## Single layers compared by minimum direct gap and electron affinity

Using rVV10 in VASP, we computed the minimum direct gap and electron affinity of 11 single layers. The table summarizes what came out.

| crystal | minimum direct gap (eV) | electron affinity (eV) |
|---|---|---|
| Al2Si4O11 | 4.13 | 2.956 |
| CoAuH4O4 | 0.70 | 3.196 |
| SnSe | 0.99 | 3.548 |
| AsSe2 | 1.66 | 3.905 |
| MoSe2 | 1.40 | 4.054 |
| MgPSe3 | 1.91 | 4.107 |
| Al2Se5 | 1.53 | 4.126 |
| SbSe2 | 1.33 | 4.232 |
| BiSe2 | 1.12 | 4.432 |
| AgBP2S6 | 1.26 | 4.573 |
| InS | 1.59 | 4.977 |

The largest electron affinity in the table belongs to InS, and the smallest electron affinity belongs to Al2Si4O11. In this table, minimum direct gap and electron affinity show no clear relation to each other.